The table lists 10 point defects in crystals that contain titanium with their maximum atomic spin moment and gap between filled and empty levels, calculated with r2SCAN+D3(BJ) in the unnamed code. The crystal structures had been relaxed beforehand with r2SCAN.

| crystal | crystal structure | defect | max. spin moment of an atom (μB) | gap between filled and empty levels (eV) |
|---|---|---|---|---|
| TiSiC2 | Cm | P-doped, cell of 40 atoms | 0.11 | 0.265 |
| NaTi2BiO6 | R3 | Bi-on-Ti antisite (6-fold site), cell of 40 atoms | 0.15 | 0.249 |
| ZrTiP2Cl2 | – | Ga-doped, sheet, cell of 36 atoms | 0.16 | 0.391 |
| ThTi2O6 | C2/c | H interstitial, cell of 37 atoms | 0.29 | 0.519 |
| SrTiO3 | I4/mcm | As-doped, cell of 40 atoms | 0.39 | 0.000 |
| Zr2HfTiO8 | I-42m | Nb-doped, cell of 60 atoms | 0.53 | 1.075 |
| ZrHf2TiO8 | I-4 | Nb-doped, cell of 24 atoms | 0.53 | 0.977 |
| Hf3Ti3N4O6 | Amm2 | 16.7% Cl | 0.62 | 0.946 |
| Hf2TiVO8 | Cm | Hf vacancy (site 1 of 2), cell of 35 atoms | 0.71 | 1.854 |
| HfTi2VO8 | Pm | Hf-on-Ti antisite (site 2 of 2), cell of 24 atoms | 0.79 | 0.621 |

As a rule, the gap between filled and empty levels rises with the maximum atomic spin moment in this table. Against the tendency, the gap between filled and empty levels of the Hf-on-Ti antisite in HfTi2VO8 is smaller than that of Nb-doped Zr2HfTiO8 (0.621 eV against 1.075 eV), although the Hf-on-Ti antisite in HfTi2VO8 has the larger maximum atomic spin moment (0.79 μB against 0.53 μB).